### Band gaps of crystals that contain aluminium

For 12 crystals that contain aluminium, I computed the band gaps with the unnamed code at the B3LYP level, and the results are collected in the following table. The geometry of each crystal comes from a prior relaxation with PBEsol. The mean atomic mass in the table is not a result of the calculations but follows from the chemical formula.

| crystal | band gap (eV) | mean atomic mass (u) |
|---|---|---|
| AlGaCu2O4 (P-3m1) | 3.3 | 36 |
| Sc3AlInN5 (Cm) | 2.7 | 35 |
| ZrAl2PbO6 (R32) | 3.7 | 45 |
| AlGaInSb3 (Imm2) | 1.2 | 96 |
| YSc2AlN4 (Cm) | 1.9 | 33 |
| Sc2AlInN4 (Cm) | 2.9 | 36 |
| ScAl2InN4 (P3m1) | 3.2 | 34 |
| Sc2Al2InN5 (R3m) | 2.4 | 33 |
| BaZrAl2O6 (R32) | 4.9 | 38 |
| Sc3Al2N5 (C2/m) | 2.2 | 26 |
| GaAlN2 (P3m1) | 4.5 | 31 |
| YSc3AlN5 (I4mm) | 1.6 | 32 |

Sorting the crystals by band gap does not bring their mean atomic masses into any recognizable pattern. The band gap ranges from 1.2 eV for AlGaInSb3 to 4.9 eV for BaZrAl2O6.